The minimum direct gaps in this table belong to 8 crystals that contain oxygen and result from calculations with vdW-DF-C09 in SIESTA. The crystal structures were relaxed with HSE06 before these calculations. The mean atomic mass is not a result of the calculations. It follows directly from the formula.

| crystal | structure | minimum direct gap (eV) | mean atomic mass (u) |
|---|---|---|---|
| InGaZnO4 | R3m | 1.289 | 44.8 |
| ZnGeO3 | Pnma | 2.061 | 37.2 |
| ScTaSn2O6 | Fm-3m | 1.834 | 55.9 |
| Ca2ScTaO6 | Fm-3m | 3.107 | 40.2 |
| ScVO4 | I4_1/amd | 2.666 | 26.6 |
| TiO2 | Pbcn | 2.737 | 26.6 |
| SiO2 | P3_221 | 6.324 | 20.0 |
| ScTaPb2O6 | Fm-3m | 2.534 | 73.6 |

Of all entries, SiO2 shows the largest minimum direct gap (6.324 eV) and InGaZnO4 the smallest (1.289 eV). The minimum direct gap and the mean atomic mass mostly move in opposite directions: where the minimum direct gap is larger, the mean atomic mass is usually lower.

Ca2ScTaO6 and ScVO4 go against the tendency. The minimum direct gap of Ca2ScTaO6 is larger (3.107 eV, compared with 2.666 eV), and still its mean atomic mass is higher: 40.2 u compared with 26.6 u. ScTaPb2O6 and InGaZnO4 also break the trend: ScTaPb2O6 has the larger minimum direct gap (2.534 eV against 1.289 eV), yet its mean atomic mass is higher (73.6 u against 44.8 u).